The table lists the ionisation energy, surface energy and band gap of 11 films with (100) faces, calculated with PBEsol in Quantum ESPRESSO 7.5.

| crystal | crystal structure | film | ionisation energy (eV) | surface energy (J/m²) | band gap (eV) |
|---|---|---|---|---|---|
| ZrTiSi2Ge2(100) | C2 | 4.4 Å | 4.304 | 1.496 | 0.0 |
| Pb2TeSe(100) | C2/m | 21.7 Å | 4.067 | 0.401 | 0.4 |
| In2BAs3(100) | Imm2 | 9.8 Å | 4.844 | 0.411 | 0.7 |
| MgHg4Te5(100) | I-4m2 | 9.2 Å | 5.040 | 0.204 | 0.8 |
| GaInN2(100) | Pmn2_1 | 8.4 Å | 5.517 | 1.448 | 0.8 |
| AlGa2P2N(100) | Imm2 | 3.6 Å | 5.203 | 0.779 | 1.1 |
| Ga2InAs2P(100) | Imm2 | 4.1 Å | 5.303 | 0.557 | 1.6 |
| AlNO4(100) | P2_1 | 7.8 Å | 7.978 | -0.660 | 2.2 |
| HfTiO4(100) | C2/m | 15.2 Å | 5.996 | 1.046 | 2.3 |
| LiTaO3(100) | Cmcm | 13.2 Å | 7.770 | 0.182 | 3.7 |
| Li2GeO3(100) | Cmc2_1 | 9.6 Å | 6.228 | 0.593 | 3.8 |

The band gap ranges from 0.0 eV for ZrTiSi2Ge2(100) to 3.8 eV for Li2GeO3(100). The ionisation energy tends to be higher where the band gap is larger. Compare Li2GeO3(100) and AlNO4(100): the band gap is 3.8 eV against 2.2 eV, the ionisation energy 6.228 eV against 7.978 eV, so Li2GeO3(100) combines a larger band gap with an ionisation energy that is lower.